The density and mean nearest-neighbour distance given below for 18 crystals that contain tantalum were obtained from LDA calculations performed with GPAW 26.7.0. Unlike the other columns, the mean atomic mass is obtained from the formula alone and not from the calculations.

```
crystal           structure  density (g/cm³)  mean nearest-neighbour distance (Å)  mean atomic mass (u)
TaBiC2               P6_3mc             9.62                               2.1005                103.49
TiTaNb2                Pmmm            10.30                               2.7848                103.66
TaMo2                P4/mmm            13.21                               2.7174                124.28
Zr2TaC3               P-3m1             9.37                               2.2584                 66.57
NaTaS3     cubic perovskite             4.66                               2.5703                 60.02
TaSe2              P6_3/mmc             8.99                               2.5671                112.96
Ta3VSe10                 Pm             6.31                               2.4103                 98.82
Ta3MnS6            P6_3/mcm             8.43                               2.3152                 79.01
TaAsI                 P-6m2             9.66                               2.6859                127.59
NaTaS2O              P4/mmm             5.30                               2.3455                 56.81
TaNbBi2                  Cm            13.18                               2.8254                172.95
Ta3SiC2               P-3m1            13.11                               2.2550                 99.16
Ta2PC                P4/mmm            12.77                               2.3583                101.22
Ti2TaSiC2             P-6m2             7.72                               2.2023                 54.80
TaTeS                 P-6m2             8.94                               2.6110                113.54
TiTaN                P4/nmm            11.05                               2.0719                 80.94
TaAs2                  C2/m            10.57                               2.5761                110.26
TaRu3            Cu3Au type            14.35                               2.7058                121.04
```

- Across the table, the mean nearest-neighbour distance is largest for TaNbBi2 (2.8254 Å) and smallest for TiTaN (2.0719 Å).
- There is a broad tendency for the mean nearest-neighbour distance to increase with the mean atomic mass: entries with a higher mean atomic mass mostly show a larger mean nearest-neighbour distance.
- TaBiC2 and NaTaS3 depart from this trend: TaBiC2 has the higher mean atomic mass (103.49 u against 60.02 u), yet its mean nearest-neighbour distance is smaller (2.1005 Å against 2.5703 Å).
- Although the mean atomic mass is nearly identical for TaBiC2 (103.49 u) and TiTaNb2 (103.66 u), their mean nearest-neighbour distances differ markedly, at 2.1005 Å and 2.7848 Å.